### Elastic constant C12, Grüneisen parameter and heat capacity at 300 K across crystals of three elements

Below you'll find elastic constant C12, Grüneisen parameter and heat capacity at 300 K for 10 crystals of three elements. These are calculated values. I used VASP 6.6.1 with PBEsol.

```
crystal            C12 (GPa)  Grüneisen parameter at 300 K  isobaric heat capacity at 300 K (J/(K·mol of atoms))
Mg2TeSe (I-42d)         36.8                          0.35                                                  23.3
LiAlTe2 (I-42d)         20.2                          0.62                                                  22.8
GaIn3Sb4 (P-43m)        34.8                          0.63                                                  24.2
Ga3InP4 (I-42m)         57.9                          0.64                                                  22.1
TaNbMo2 (Heusler)      157.9                          1.65                                                  23.9
NiBiSe (P2_13)          63.2                          1.66                                                  24.7
Li2GaAu (F-43m)         61.8                          1.73                                                  23.1
ScTi3N4 (Pm-3m)        135.7                          1.85                                                  18.7
YAg2Sn (Heusler)        83.2                          2.32                                                  25.5
TiInAu2 (Heusler)      142.7                          2.75                                                  25.6
```

For elastic constant C12, TaNbMo2 is at the top with 157.9 GPa. LiAlTe2 is at the bottom with 20.2 GPa. Elastic constant C12 and Grüneisen parameter tend to go together. Where the elastic constant C12 is higher, the Grüneisen parameter is usually larger too. TaNbMo2 and YAg2Sn go against this. TaNbMo2 has the higher elastic constant C12 of the two (157.9 GPa against 83.2 GPa), but its Grüneisen parameter is smaller: 1.65 against 2.32.